**Table of gap between filled and empty levels, distance to the site's neighbours and change in volume per atom: point defects in crystals that contain aluminium**

Listed below are 11 point defects in crystals that contain aluminium together with their gap between filled and empty levels, distance to the site's neighbours and change in volume per atom. The values come from PBEsol calculations performed in the unnamed code.

| crystal | crystal structure | defect | gap between filled and empty levels (eV) | mean distance to neighbours (Å) | change in volume (%) |
|---|---|---|---|---|---|
| Sc2AlGaN4 | I-4 | In-doped, cell of 32 atoms | 2.701 | 2.140 | 2.36 |
| AlP | zinc blende | B-doped, cell of 54 atoms | 1.380 | 2.070 | −1.85 |
| LaAlO3 | R-3c | Er-doped, cell of 40 atoms | 0.701 | 2.635 | −0.81 |
| Al2O3 | R-3c | Se-doped, cell of 40 atoms | 0.648 | 2.199 | 2.74 |
| AlSb | zinc blende | As-doped, cell of 54 atoms | 0.418 | 2.772 | 0.46 |
| AlAs | zinc blende | Fe-doped, cell of 54 atoms | 0.080 | 2.402 | −0.23 |
| Ti3Al | P6_3/mmc | Sc-doped, cell of 24 atoms | 0.000 | 2.891 | 1.44 |
| AlN | wurtzite | Se-doped, cell of 48 atoms | 0.000 | 2.328 | 3.92 |
| Al2Ru | I4/mmm | Cd-doped, cell of 48 atoms | 0.000 | 2.838 | 0.91 |
| AlGaInSb3 | Cm | Se-doped, cell of 36 atoms | 0.000 | 2.686 | 0.16 |
| AlCuS2 | I-42d | Pb-doped, cell of 32 atoms | 0.000 | 2.640 | 3.24 |

A larger gap between filled and empty levels usually goes with a smaller distance to the site's neighbours in this table. As-doped AlSb and Se-doped AlN run counter to this tendency. As-doped AlSb has the larger gap between filled and empty levels of the two, 0.418 eV against 0.000 eV, but a larger distance to the site's neighbours, 2.772 Å against 2.328 Å.